Listed below are the maximum atomic spin moment, density of states near the Fermi level, distance to the site's neighbours and change in volume per atom of 9 point defects in crystals that contain iron. All values are calculated, with PBE as the method and VASP 6.6.1 as the program.

| crystal | crystal structure | defect | max. spin moment of an atom (μB) | DOS within 0.4 eV of the Fermi level (states/eV per atom) | mean distance to neighbours (Å) | change in volume (%) |
|---|---|---|---|---|---|---|
| Fe2CoPt | Pmm2 | Ni-doped, cell of 24 atoms | 2.84 | 0.76 | 2.7091 | −1.5 |
| Fe2Ni5 | Immm | 20% Co | 2.68 | 0.96 | 2.4965 | −0.1 |
| FeNiPt2 | P4/mmm | 12.5% Mn | 3.71 | 0.90 | 2.7096 | 0.3 |
| AlFeCo2 | P4/mmm | 25% Ge | 2.85 | 0.49 | 2.4844 | 0.3 |
| FeNi3 | I4/mmm | 20% Zn | 2.80 | 1.03 | 2.5309 | 0.6 |
| Fe3Ni3Pt2 | P-4m2 | 16.7% Ga | 2.92 | 0.91 | 2.6562 | 1.1 |
| AlFe3 | Fm-3m | Cd-doped, cell of 32 atoms | 2.41 | 0.96 | 2.5778 | 2.1 |
| MnFe2Co | P2/m | 25% Ni | 2.63 | 1.20 | 2.4828 | 2.4 |
| Fe2CoNi | Pmmm | 25% Pt | 2.65 | 0.99 | 2.5858 | 3.2 |

The values of maximum atomic spin moment are bounded by those of FeNiPt2 with 12.5% Mn and Cd-doped AlFe3, at 3.71 μB and 2.41 μB respectively. Crystals with a higher density of states near the Fermi level tend to have a smaller maximum atomic spin moment, although the relation is not strict. This does not hold for FeNi3 with 20% Zn and Cd-doped AlFe3. The density of states near the Fermi level is 1.03 states/eV per atom for FeNi3 with 20% Zn and 0.96 states/eV per atom for Cd-doped AlFe3, while the maximum atomic spin moment is 2.80 μB and 2.41 μB, so the maximum atomic spin moment of FeNi3 with 20% Zn is larger.